**Calculated values of density of states near the Fermi level and work function for films that contain indium**

Calculations with PBE in SIESTA 5.4.2 were made for 12 films that contain indium, and the density of states near the Fermi level and work function obtained from them are listed below. Before these calculations, the structures had been relaxed with a different method, PBEsol.

| crystal | crystal structure | film | DOS within 0.2 eV of the Fermi level (states/eV per atom) | work function (eV) |
|---|---|---|---|---|
| In3Ni2(0001) | P-3m1 | 15.9 Å | 0.36 | 4.00 |
| InPd2Sb(100) | Pmn2_1 | 7.9 Å | 0.38 | 4.30 |
| NaInPtPb(110) | F-43m | 4.9 Å | 0.40 | 2.71 |
| InAu3(100) | Pmmn | 7.1 Å | 0.43 | 4.65 |
| InAg3(111) | Cu3Au type | 7.2 Å | 0.43 | 4.33 |
| AlInCu(110) | Fmmm | 4.4 Å | 0.46 | 4.05 |
| InPd3(100) | – | 8 Å, In at the surface | 0.51 | 4.46 |
| In4Ni(110) | Ccce | 10.9 Å | 0.54 | 3.74 |
| In2Ni2Au(11-20) | P3m1 | 6.4 Å | 0.60 | 4.25 |
| InNi(10-10) | P6/mmm | 16.5 Å | 0.62 | 3.91 |
| InAuSb2(11-20) | P3m1 | 4.3 Å | 0.78 | 4.67 |
| Sc3In(111) | – | 8 Å, In at the surface | 1.61 | 3.25 |

No clear relation between the density of states near the Fermi level and the work function appeared in this table. Crystals that contain gold, of which there were 3, had a mean work function of 4.52 eV, compared with 3.86 eV for all others.